### Density, mean nearest-neighbour distance and elastic constant C33 of crystals that contain indium

This table brings together 10 crystals that contain indium and reports their density, mean nearest-neighbour distance and elastic constant C33, which we compute with PET-OMat-S in UPET. The mean atomic mass does not come from the calculations but follows directly from the formula.

| crystal | density (g/cm³) | mean nearest-neighbour distance (Å) | C33 (GPa) | mean atomic mass (u) |
|---|---|---|---|---|
| Mg2In3Ag3 (P-6m2) | 7.1 | 2.990 | 98.6 | 90 |
| In5Sb4As (R3m) | 5.4 | 2.812 | 77.0 | 114 |
| LiInTe2 (P-4m2) | 4.6 | 2.782 | 30.7 | 94 |
| In4CuPd (P4/mmm) | 7.8 | 2.779 | 90.7 | 105 |
| LiInTe2 (R3m) | 4.6 | 2.762 | 24.7 | 94 |
| AlIn4Sb2P3 (R3m) | 4.7 | 2.611 | 98.1 | 82 |
| MnCr3GaIn (P4mm) | 8.1 | 2.494 | 145.0 | 66 |
| In6SbAsP2N2 (P3m1) | 5.5 | 2.415 | 118.1 | 81 |
| Sc2AlInN4 (R-3m) | 5.4 | 2.210 | 401.1 | 36 |
| In8AsN7 (R3) | 7.0 | 2.206 | 172.3 | 68 |

LiInTe2 (R3m) has the lowest elastic constant C33 of the set and Sc2AlInN4 the highest, with 24.7 GPa and 401.1 GPa. A higher elastic constant C33 usually goes with a lower mean atomic mass, although the trend is not strict. One exception involves In5Sb4As and LiInTe2 (R3m). Although In5Sb4As has the higher elastic constant C33, with 77.0 GPa against 24.7 GPa, its mean atomic mass of 114 u is higher than that of LiInTe2 (R3m), 94 u.